Computed values for crystals of two elements: density of states near the Fermi level, band gap and volume per atom

The following table contains the density of states near the Fermi level, band gap and volume per atom of 13 crystals of two elements. None of the values are measured. They were obtained from calculations with PBE+SOC in SIESTA.

```
crystal  structure  DOS within 0.2 eV of the Fermi level (states/eV per atom)  band gap (eV)  volume per atom (Å³)
Li2F     CdI2 type                                                      0.135          0.000                 12.20
Ag2F     CdI2 type                                                      0.128          0.000                 15.38
GaP        WC type                                                      0.426          0.000                 18.13
InCu          R-3m                                                      0.371          0.000                 18.62
MgAg     CsCl type                                                      0.285          0.000                 18.70
Na2F     CdI2 type                                                      0.152          0.000                 20.03
In2O         Pn-3m                                                      0.586          0.000                 23.16
HgTe     rock salt                                                      0.546          0.000                 27.66
Sn7C          Amm2                                                      0.275          0.000                 31.62
SrCd     CsCl type                                                      0.696          0.000                 32.78
Pb7C          Amm2                                                      0.507          0.000                 34.69
SrLi     CsCl type                                                      0.959          0.000                 36.83
NaSr     CsCl type                                                      0.702          0.000                 44.32
```

A higher density of states near the Fermi level usually goes together with a larger volume per atom in this table. Not every pair follows this rule. With 0.426 states/eV per atom against 0.152 states/eV per atom, GaP has a higher density of states near the Fermi level than Na2F, but its volume per atom is smaller: 18.13 Å³ compared with 20.03 Å³. The mean volume per atom is 37.98 Å³ among the 3 crystals that contain strontium and 22.02 Å³ among those that do not. Of all the entries, Li2F shows the smallest volume per atom and NaSr the largest, with values of 12.20 Å³ and 44.32 Å³ respectively.